Calculated change in volume per atom, distance to the site's neighbours and density of states near the Fermi level of point defects in crystals that contain indium

The table below holds the change in volume per atom, distance to the site's neighbours and density of states near the Fermi level of 8 point defects in crystals that contain indium, obtained from r2SCAN calculations performed in the unnamed code.

```
crystal    crystal structure                      defect  change in volume (%)  mean distance to neighbours (Å)  DOS within 0.4 eV of the Fermi level (states/eV per atom)
InAs               rock salt  Pb-doped, cell of 32 atoms                   1.0                            2.951                                                      0.516
Zr2InN              P6_3/mmc                       25% P                   5.4                            2.503                                                      0.414
In                       hcp  Mg-doped, cell of 36 atoms                  -0.6                            3.305                                                      0.456
In2Au           antifluorite                    6.25% Ag                  -0.8                            2.877                                                      0.325
In2Pt           antifluorite  Al-doped, cell of 24 atoms                   1.3                            2.853                                                      0.359
InRh               CsCl type  Ga-doped, cell of 32 atoms                  -1.0                            2.690                                                      0.483
Sc4InN3             P6_3/mmc  Zr-doped, cell of 48 atoms                   0.1                            2.181                                                      0.252
InAuPd2Sn               P3m1  Cd-doped, cell of 30 atoms                   1.7                            2.913                                                      0.354
```

Zr2InN with 25% P has the largest change in volume per atom in the table at 5.4 %, while Ga-doped InRh has the smallest at -1.0 %. Knowing the density of states near the Fermi level of a crystal in this table says little about its change in volume per atom.